## Crystals of space group R3m: Grüneisen parameter, heat capacity at 300 K and Poisson's ratio

Here I have collected Grüneisen parameter, heat capacity at 300 K and Poisson's ratio for 12 crystals of space group R3m. All values were calculated with PET-OMAD-S, using UPET 0.3.1.

| crystal | Grüneisen parameter at 300 K | isobaric heat capacity at 300 K (J/(K·mol of atoms)) | Poisson's ratio |
|---|---|---|---|
| Al4AsP3 | 0.5 | 21.13 | 0.2784 |
| AlBP2 | 0.6 | 18.73 | 0.2474 |
| Al3BAs4 | 0.6 | 21.51 | 0.2762 |
| Cd2TeS | 0.8 | 24.00 | 0.3717 |
| MgZnSe2 | 0.6 | 23.42 | 0.3384 |
| K4CdAsP | 1.4 | 25.20 | 0.2940 |
| AlBSb2 | 0.5 | 21.43 | 0.2652 |
| GaAlP2 | 0.6 | 21.48 | 0.2756 |
| ZnBeTeSe | 0.9 | 22.25 | 0.2671 |
| ZnCdSeS | 0.7 | 23.58 | 0.3343 |
| BeHgS2 | 0.7 | 21.59 | 0.3112 |
| ZnCdTe2 | 0.7 | 24.31 | 0.3115 |

Cd2TeS has the highest Poisson's ratio here, at 0.3717, and AlBP2 the lowest, at 0.2474. In most pairs of crystals, the one with the higher heat capacity at 300 K also has the higher Poisson's ratio. Compare K4CdAsP and MgZnSe2: heat capacity at 300 K 25.20 J/(K·mol of atoms) and 23.42 J/(K·mol of atoms), Poisson's ratio 0.2940 and 0.3384. Here the crystal with the higher heat capacity at 300 K has the lower Poisson's ratio, against the trend. Taking the 3 crystals that contain sulfur separately, their mean Poisson's ratio comes to 0.3391, while the others average 0.2838. Calculations of this kind do not show whether all of these crystals can be made. Some of them exist only on paper.